## Films that contain aluminium compared by surface energy, mean nearest-neighbour distance, ionisation energy and minimum direct gap

Each row of the table is one of 17 films that contain aluminium, and the columns give the surface energy, mean nearest-neighbour distance, ionisation energy and minimum direct gap. These values were obtained by calculation with r2SCAN in VASP.

```
crystal             crystal structure    film  surface energy (J/m²)  mean nearest-neighbour distance (Å)  ionisation energy (eV)  minimum direct gap (eV)
AlSb(110)                 zinc blende   6.5 Å                   0.69                                 2.67                   5.157                     0.68
AlIn2Sb3(100)                   I-4m2   6.8 Å                   0.54                                 2.76                   4.872                     0.87
AlIn2SbP2(010)                   Imm2  10.7 Å                   0.68                                 2.52                   4.808                     0.94
Sc2AlN3(001)                   I4/mmm   6.5 Å                   1.09                                 2.05                   3.039                     1.17
AlGa2Sb3(11-20)                  P3m1   8.8 Å                   0.58                                 2.65                   4.862                     1.33
AlAgO2(010)                    Pna2_1  10.3 Å                   1.58                                 1.87                   5.997                     1.38
Al5SbAs3P(11-20)                  R3m   8.1 Å                   0.76                                 2.43                   5.390                     1.55
AlInP2(100)                    Pmn2_1   6.0 Å                   0.82                                 2.38                   5.737                     1.71
Al2In3As3P2(11-20)                R3m   8.3 Å                   0.70                                 2.45                   5.514                     1.77
Al2GaIn2P5(11-20)                 R3m   8.0 Å                   0.81                                 2.37                   5.723                     1.96
Al2PN(11-20)                     P3m1   5.2 Å                   0.80                                 1.96                   5.569                     2.05
AlGa5N6(10-10)                   P31m   9.5 Å                   1.98                                 1.89                   6.108                     2.42
NbAlO4(010)                  P2_12_12   7.4 Å                   1.41                                 1.86                   6.676                     2.71
Al5AsP4(100)                     Imm2   3.9 Å                   0.80                                 2.29                   6.210                     2.71
Al4GeO8(001)                     C2/m  22.8 Å                   1.74                                 1.79                   6.869                     2.82
AlB2N3(010)                        Cc   4.0 Å                   2.68                                 1.47                   6.016                     3.04
Al2O3(100)                       C2/m  17.4 Å                   0.81                                 1.78                   7.114                     5.48
```

Scanning the surface energy column, you will find the largest value for AlB2N3(010), at 2.68 J/m², and the smallest for AlIn2Sb3(100), at 0.54 J/m². A crystal with a larger mean nearest-neighbour distance will, more often than not, have a lower surface energy. The trend breaks for AlGa5N6(10-10) and Al2O3(100): AlGa5N6(10-10) has a larger mean nearest-neighbour distance (1.89 Å, against 1.78 Å for Al2O3(100)), but the surface energy of AlGa5N6(10-10) is higher, at 1.98 J/m² against 0.81 J/m². We can also point to AlInP2(100) and Al2PN(11-20) as an exception. The values of mean nearest-neighbour distance are 2.38 Å and 1.96 Å, so AlInP2(100) has the larger mean nearest-neighbour distance. Its surface energy, though, is higher than that of Al2PN(11-20), with 0.82 J/m² against 0.80 J/m². For Al4GeO8(001), the mean nearest-neighbour distance is 1.79 Å and the surface energy is 1.74 J/m². For Al2O3(100), the mean nearest-neighbour distance is 1.78 Å, close to that of Al4GeO8(001), but the surface energy is 0.81 J/m². If we take only the crystals that contain nitrogen, there are 4 of them, and their mean surface energy is 1.64 J/m². The remaining ones come to 0.92 J/m².